Calculated volumes per atom for crystals that contain yttrium

The 16 crystals that contain yttrium in this table are compared by volumes per atom. The calculations used rev-vdW-DF2 and were run in CP2K. Unlike the calculated properties, the mean atomic mass requires nothing beyond the formula.

| crystal | structure | volume per atom (Å³) | mean atomic mass (u) |
|---|---|---|---|
| YPt2 | cubic Laves | 18.73 | 159.7 |
| Y2Pt2BiSb | R3m | 24.85 | 149.8 |
| YRe2SiC | Cmcm | 15.50 | 100.3 |
| LaYGa4Rh6 | P6/mmm | 17.47 | 93.7 |
| BaYSe2F | P4/mmm | 27.35 | 80.6 |
| YGa3 | Cu3Au type | 19.49 | 74.5 |
| YTaP2Cl2 | P-6m2 | 20.54 | 67.1 |
| YS | rock salt | 20.84 | 60.5 |
| LuYCl6 | C2 | 28.70 | 59.6 |
| YInN2 | P4/mmm | 14.04 | 57.9 |
| Y3InN4 | Pm-3m | 14.40 | 54.7 |
| YN | rock salt | 14.69 | 51.5 |
| YGaN2 | R-3m | 12.20 | 46.7 |
| YAl2Ga2InN6 | P1 | 12.84 | 40.1 |
| YB2 | P6/mmm | 12.06 | 36.8 |
| YSc2Al2N5 | C2/m | 10.97 | 30.3 |

- There is a general tendency for the volume per atom to be larger where the mean atomic mass is higher.
- YPt2 and LuYCl6 run against this tendency. Although the mean atomic mass of YPt2 is higher, 159.7 u as against 59.6 u, its volume per atom (18.73 Å³) is smaller than that of LuYCl6 (28.70 Å³).
- LuYCl6 has the largest volume per atom in the table (28.70 Å³). The smallest volume per atom is found for YSc2Al2N5 (10.97 Å³).
- Among the 6 crystals that contain nitrogen, the volume per atom averages 13.19 Å³, and among the others it averages 20.55 Å³.
- YS and LuYCl6 have nearly the same mean atomic mass (60.5 u and 59.6 u) but clearly different volumes per atom (20.84 Å³ and 28.70 Å³).